# Debye temperature, bulk modulus, elastic constant C13 and Young's modulus of crystals of space group P4/mmm

UPET 0.3.1 calculations with PET-OMat-S gave the Debye temperature, bulk modulus, elastic constant C13 and Young's modulus of the 15 crystals of space group P4/mmm in the table.

\begin{tabular}{lrrrr}
\hline
crystal & elastic Debye temperature (K) & bulk modulus (GPa) & C13 (GPa) & Young's modulus (GPa) \\
\hline
MnGa2Fe & 347.2 & 99 & 77.12 & 124.2 \\
AlCu2Mo & 429.9 & 164 & 144.11 & 190.8 \\
MnCoNiPt & 387.9 & 166 & 127.45 & 228.7 \\
Ti2CuMo & 312.6 & 139 & 92.61 & 101.9 \\
FeCo2Cu & 439.9 & 174 & 153.29 & 200.6 \\
Sr2MnCrO6 & 572.5 & 141 & 104.08 & 208.6 \\
MgPbS2 & 295.8 & 59 & 20.09 & 86.4 \\
CsYZr2O6 & 477.1 & 150 & 81.34 & 182.3 \\
CsCd4P3 & 184.5 & 27 & 10.97 & 36.8 \\
TaAl & 297.4 & 153 & 108.51 & 143.2 \\
ZrHfPd6 & 335.2 & 170 & 133.03 & 197.4 \\
NiIrSi4 & 336.3 & 161 & 144.56 & 114.2 \\
MnCd2 & 214.9 & 45 & 35.81 & 59.1 \\
Nb5WMo4 & 308.3 & 215 & 153.64 & 154.8 \\
In2NiSn & 116.2 & 58 & 47.66 & 20.7 \\
\hline
\end{tabular}

On the whole, the bulk modulus is higher for crystals whose elastic constant C13 is higher. Not every pair fits. Although the elastic constant C13 of NiIrSi4 is higher than that of MnCoNiPt (144.56 GPa, 127.45 GPa), its bulk modulus, 161 GPa, is lower than the 166 GPa of MnCoNiPt.

Averaged over the 3 crystals that contain molybdenum, the elastic constant C13 is 130.12 GPa, against 86.99 GPa for the rest. The highest elastic constant C13 belongs to Nb5WMo4, at 153.64 GPa, and the lowest elastic constant C13 to CsCd4P3, at 10.97 GPa.